Volume per atom and density for a set of crystals that contain tungsten

For 10 crystals that contain tungsten, volume per atom and density were calculated with SevenNet-0 using SevenNet. The results are given below. Unlike the other columns, the mean atomic mass does not come from the calculations but from the formula.

| crystal | structure | volume per atom (Å³) | density (g/cm³) | mean atomic mass (u) |
|---|---|---|---|---|
| WB2 | R-3m | 9.3 | 12.3 | 68.5 |
| Nb2CrWN4 | P-3m1 | 10.5 | 9.5 | 59.7 |
| HfWN2 | P4/mmm | 11.1 | 14.6 | 97.6 |
| MnFe4W | P6_3mc | 11.8 | 10.8 | 77.0 |
| WBi2O6 | Aea2 | 14.5 | 8.9 | 77.5 |
| HfWO5 | Amm2 | 14.6 | 7.2 | 63.2 |
| Ta2Ru9W | P4/mmm | 14.9 | 13.5 | 121.3 |
| TaCoW2 | F-43m | 15.3 | 16.5 | 151.9 |
| Ta2WMo | Immm | 17.0 | 15.6 | 160.4 |
| Nb2W | P-3m1 | 17.5 | 11.7 | 123.2 |

The data show a tendency for volume per atom to increase with mean atomic mass: entries with a higher mean atomic mass mostly have a larger volume per atom. The tendency does not hold for HfWN2 compared with HfWO5. With mean atomic mass values of 97.6 u and 63.2 u, their volumes per atom are 11.1 Å³ and 14.6 Å³, so the volume per atom of HfWN2 is smaller.

The mean volume per atom is 15.7 Å³ among the 3 crystals that contain tantalum and 12.8 Å³ among the rest. Of all entries, Nb2W shows the largest volume per atom (17.5 Å³) and WB2 the smallest (9.3 Å³).